For 7 crystals with the spinel structure, the minimum direct gaps were computed with HSE06@PBE. The program used was GPAW 26.7.0. The table summarises the results. The geometry of each crystal was fixed in advance by a relaxation with PBEsol. We should point out that the mean atomic mass is simply obtained from the formula and was not calculated.

```
crystal  mean atomic mass (u)  minimum direct gap (eV)
Li2WO4                   37.4                      6.5
La2MgS4                  61.5                      2.6
Lu2ZnS4                  77.7                      1.6
Y2ZnSe4                  79.9                      1.1
MgIn2S4                  54.6                      2.7
CaY2Se4                  76.3                      3.1
Ag2WO4                   66.2                      3.2
```

In most cases, a crystal whose minimum direct gap is larger has a mean atomic mass that is lower. Not every crystal fits this picture. For CaY2Se4 the minimum direct gap is 3.1 eV, which is larger than the 2.6 eV of La2MgS4, but for La2MgS4 the mean atomic mass is 61.5 u, and that of CaY2Se4, 76.3 u, is higher. The same kind of deviation appears for Ag2WO4 and MgIn2S4. The minimum direct gap is larger for Ag2WO4 (3.2 eV) than for MgIn2S4 (2.7 eV), and yet Ag2WO4 has the higher mean atomic mass, 66.2 u compared with 54.6 u.